This table gives densities of states near the Fermi level for 7 crystals of space group Cmmm. The values are not measured. They were calculated with MS2, using GPAW. All structures had first been relaxed with PBE. The properties were then calculated with another method. The column with the mean atomic mass was not calculated. It is obtained from the formula of each crystal.

```
crystal  mean atomic mass (u)  DOS within 0.2 eV of the Fermi level (states/eV per atom)
Mn2AlB2                  31.7                                                       0.36
AlFe2B2                  32.1                                                       0.20
HfTiSi2                  70.6                                                       0.49
TaBrN                    91.6                                                       0.42
WBrN                     92.6                                                       0.65
HfTiGe2                  92.9                                                       0.43
Ga3Pt5                  148.1                                                       0.34
```

The density of states near the Fermi level does not follow the mean atomic mass in any clear way for these crystals. For WBrN and HfTiGe2, the mean atomic mass is 92.6 u and 92.9 u, respectively, which is nearly the same. The density of states near the Fermi level is 0.65 states/eV per atom and 0.43 states/eV per atom, which is clearly different.